Calculations with PBEsol in VASP gave the formation energy and volume per atom shown here. The table contains 10 crystals of space group P6/mmm that contain copper. The mean atomic mass is not a result of the calculations. It follows from the formula.

```
crystal   formation energy (eV/atom)  volume per atom (Å³)  mean atomic mass (u)
LiCu5                         0.0668                 13.35                  54.1
CaZn3Cu2                     −0.2131                 15.88                  60.6
LiCu2                         0.0510                 12.22                  44.7
CdCu5                         0.0961                 13.57                  71.7
KYCu10                        0.0486                 14.72                  63.6
Cu2Mo                         0.2460                 12.63                  74.3
SrZn3Cu2                     −0.1638                 16.89                  68.5
CaHfCu10                     −0.0477                 13.84                  71.2
GdCu5                        −0.1742                 14.45                  79.2
LaNi3Cu2                     −0.2486                 14.17                  73.7
```

The volume per atom and the formation energy tend to move in opposite directions. Where the volume per atom is larger, the formation energy is mostly lower. SrZn3Cu2 and LaNi3Cu2 form an exception. The volume per atom of SrZn3Cu2 is 16.89 Å³, against 14.17 Å³ for LaNi3Cu2. The formation energy of SrZn3Cu2 is −0.1638 eV/atom, which is higher than the −0.2486 eV/atom of LaNi3Cu2. The largest volume per atom in the table belongs to SrZn3Cu2, at 16.89 Å³. The smallest belongs to LiCu2, at 12.22 Å³.